This table covers volume per atom and Fermi velocity for 9 crystals that contain zirconium. The numbers come from calculations. They were run in SIESTA with revPBE.

| crystal | structure | volume per atom (Å³) | mean Fermi velocity (×10⁵ m/s) |
|---|---|---|---|
| ZrTaC2 | P4/mmm | 12.125 | 7.447 |
| ZrN | rock salt | 12.305 | 10.055 |
| ZrC | rock salt | 13.212 | 5.666 |
| ZrNiSi2 | P4/mmm | 14.805 | 4.717 |
| ZrOs | CsCl type | 17.879 | 9.060 |
| ZrRh | CsCl type | 18.125 | 5.340 |
| ZrCu | R-3m | 18.441 | 3.848 |
| ZrTaGe2 | R-3m | 19.718 | 4.412 |
| Zr3Cu | Cu3Au type | 20.466 | 2.726 |

Zr3Cu has the largest volume per atom in the table, at 20.466 Å³. ZrTaC2 has the smallest, at 12.125 Å³. Compare the volume per atom with the Fermi velocity. Crystals with a larger volume per atom mostly have a lower Fermi velocity. This is a tendency, not a rule. Not every pair fits. ZrOs has the larger volume per atom, 17.879 Å³ compared with 13.212 Å³ for ZrC. Its Fermi velocity, 9.060 ×10⁵ m/s, is higher than the 5.666 ×10⁵ m/s of ZrC.